Below are the change in volume per atom and distance to the site's neighbours of 7 barium-doped crystals. They come from PET-OMat-S calculations in UPET.

```
crystal,crystal structure,defect,change in volume (%),mean distance to neighbours (Å)
LaAgO2,R-3m,"Ba-doped, cell of 28 atoms",2.5,2.6858
K2PdCl4,P4/mmm,"Ba-doped, +0.75% biaxial strain in the (001) plane, cell of 28 atoms",0.0,3.2051
Cs,hcp,"Ba-doped, cell of 36 atoms",-1.7,5.3076
CaMnF4,I4/mcm,"Ba-doped, cell of 24 atoms",9.6,2.6633
Sr2LaFeO6,R-3,"Ba-doped, cell of 30 atoms",1.2,2.8425
K2MoO4,C2/m,"Ba-doped, cell of 28 atoms",0.2,2.7943
Sr2Sc2As2C,P-6m2,"Ba-doped, cell of 28 atoms",1.0,3.1023
```

The change in volume per atom ranges from −1.7 % for Ba-doped Cs to 9.6 % for Ba-doped CaMnF4. The distance to the site's neighbours largely runs against the change in volume per atom. Crystals with a larger change in volume per atom mostly show a smaller distance to the site's neighbours. An exception is Ba-doped Sr2LaFeO6. Its change in volume per atom of 1.2 % is larger than the 0.2 % of Ba-doped K2MoO4. Its distance to the site's neighbours of 2.8425 Å is larger than the 2.7943 Å of Ba-doped K2MoO4.